Computed density, density of states near the Fermi level, formation energy and lattice parameter a across a set of crystals of space group P4mm that contain gold

Listed here are 10 crystals of space group P4mm that contain gold together with their density, density of states near the Fermi level, formation energy and lattice parameter a, which were obtained from PBE calculations in VASP 6.6.1.

```
crystal     density (g/cm³)  DOS within 0.2 eV of the Fermi level (states/eV per atom)  formation energy (eV/atom)  a (Å)
Au5Pt3               19.167                                                        0.7                      0.0288  2.861
Cd3CoAgAu3           12.520                                                        0.6                      0.0493  4.265
TiCoAuMo             11.053                                                        1.0                     -0.1194  3.167
ZrInCoAu             10.515                                                        0.6                     -0.2670  3.288
ZrInNiAu             10.291                                                        0.4                     -0.3490  3.379
BaTaAl4Au4            9.962                                                        0.5                     -0.2668  4.326
TiZn2Ni2Au            9.826                                                        0.8                     -0.2938  2.957
BaHfAl4Au4            9.756                                                        0.5                     -0.4698  4.397
BaZrAl4Au4            9.004                                                        0.5                     -0.5299  4.409
BaTiAl4Au4            8.693                                                        0.6                     -0.4157  4.403
```

- At the upper end of the range of formation energy lies Cd3CoAgAu3 with 0.0493 eV/atom, and at the lower end BaZrAl4Au4 with -0.5299 eV/atom.
- Moving to entries with a higher formation energy, one usually finds that the density is higher as well.
- One deviation concerns Cd3CoAgAu3 and Au5Pt3, where the formation energy is higher for Cd3CoAgAu3 (0.0493 eV/atom, compared with 0.0288 eV/atom for Au5Pt3) but the density of Cd3CoAgAu3 (12.520 g/cm³) is lower than that of Au5Pt3 (19.167 g/cm³).
- In BaTiAl4Au4 -0.4157 eV/atom, BaZrAl4Au4 -0.5299 eV/atom, BaHfAl4Au4 -0.4698 eV/atom, only one element changes, moving down its group, yet the formation energy neither rises nor falls all the way.

PBE usually gives volumes slightly larger than measured ones, and therefore densities that are slightly too low.